We calculated the minimum direct gap and formation energy of 15 crystals of three elements with HSE06, using VASP 6.6.1. The values are collected below. The mean atomic mass is not a calculated result. It follows from the formula.

```
crystal,mean atomic mass (u),minimum direct gap (eV),formation energy (eV/atom)
AgBF4 (Cmcm),32,5.42,-2.4703
TaTlF8 (Amm2),54,4.15,-2.6891
TaZn2N3 (Cmc2_1),59,3.65,-0.6052
LaAlS3 (R-3c),52,2.21,-1.7181
CaCu2Te2 (P-3m1),84,2.19,-0.8271
CaSiAs2 (I-42d),55,2.12,-0.6607
Ga2BP3 (Imm2),41,1.92,-0.3582
Cd2SeS (I-42d),84,1.77,-0.7478
Ga2In3P5 (I-4m2),64,1.76,-0.3746
Sr2MgSb2 (Cmc2_1),89,1.67,-1.0619
Cd6SeS5 (P-62m),76,1.49,-0.5624
AlAgTe2 (P3m1),98,1.16,-0.3559
NbCu3Te4 (I-42m),99,0.85,-0.2076
GeSn4Te5 (I4),119,0.74,-0.2198
GaInTe2 (I4/mcm),110,0.21,-0.3721
```

The largest minimum direct gap in the table belongs to AgBF4 (5.42 eV), the smallest to GaInTe2 (0.21 eV). Crystals with a higher mean atomic mass mostly have a smaller minimum direct gap. Compare TaZn2N3 and Ga2BP3: the mean atomic mass of TaZn2N3 is higher (59 u against 41 u), while its minimum direct gap of 3.65 eV is larger than the 1.92 eV of Ga2BP3. Averaged over the 5 crystals that contain tellurium, the minimum direct gap is 1.03 eV. For the rest it is 2.62 eV.